Table of mean nearest-neighbour distance and density of states near the Fermi level for films with (10-10) faces

Below are 9 films with (10-10) faces. For each one, VASP 6.6.1 calculations at the PBEsol level give the mean nearest-neighbour distance and density of states near the Fermi level shown.

| crystal | crystal structure | film | mean nearest-neighbour distance (Å) | DOS within 0.2 eV of the Fermi level (states/eV per atom) |
|---|---|---|---|---|
| Y(10-10) | hcp | 6.2 Å | 3.345 | 1.5 |
| ZrAl2(10-10) | P6_3/mmc | 4.6 Å | 2.708 | 0.9 |
| SrCaMg4(10-10) | P6_3mc | 16.5 Å | 3.267 | 0.8 |
| ZrHf2C3(10-10) | P-3m1 | 5.7 Å | 2.127 | 0.7 |
| NiAs(10-10) | NiAs type | 15.6 Å | 2.383 | 0.6 |
| LuTe(10-10) | NiAs type | 10.4 Å | 2.919 | 0.6 |
| InBi(10-10) | NiAs type | 7.2 Å | 3.095 | 0.5 |
| HfTi2CN2(10-10) | P-3m1 | 8.0 Å | 2.024 | 0.4 |
| Al2PN(10-10) | R-3m | 5.4 Å | 2.039 | 0.2 |

Of all entries, Y(10-10) shows the highest density of states near the Fermi level (1.5 states/eV per atom) and Al2PN(10-10) the lowest (0.2 states/eV per atom). Sort the table by density of states near the Fermi level, and the mean nearest-neighbour distance mostly increases along with it. The tendency breaks for ZrHf2C3(10-10) and InBi(10-10). With 0.7 states/eV per atom against 0.5 states/eV per atom, the density of states near the Fermi level of ZrHf2C3(10-10) is higher, yet its mean nearest-neighbour distance (2.127 Å) is smaller than that of InBi(10-10) (3.095 Å).